For each of 6 crystals of space group R3 that contain carbon, the bulk modulus, transverse speed of sound, lattice parameter a and density were calculated with PET-OMat-S, using UPET 0.3.1, and are entered in the table.

```
crystal,bulk modulus (GPa),transverse speed of sound (km/s),a (Å),density (g/cm³)
Ru4SiC3,140,2.19,6.1328,8.143
Ru4Ge3C,171,2.53,7.0382,9.543
NbV3W2C3,247,3.44,5.1936,9.942
Fe3RuC4,200,3.96,5.8876,7.409
Ge7C5,122,4.20,5.8475,5.594
Si5SnC6,190,6.28,5.4993,4.035
```

- The highest transverse speed of sound in the table is that of Si5SnC6 (6.28 km/s), the lowest that of Ru4SiC3 (2.19 km/s).
- The density broadly runs against the transverse speed of sound: a higher transverse speed of sound usually comes with a lower density.
- NbV3W2C3 goes against this: its transverse speed of sound is higher than that of Ru4SiC3 (3.44 km/s against 2.19 km/s), yet its density of 9.942 g/cm³ is higher than the 8.143 g/cm³ of Ru4SiC3.
- The 3 crystals that contain ruthenium have a mean transverse speed of sound of 2.89 km/s, the others one of 4.64 km/s.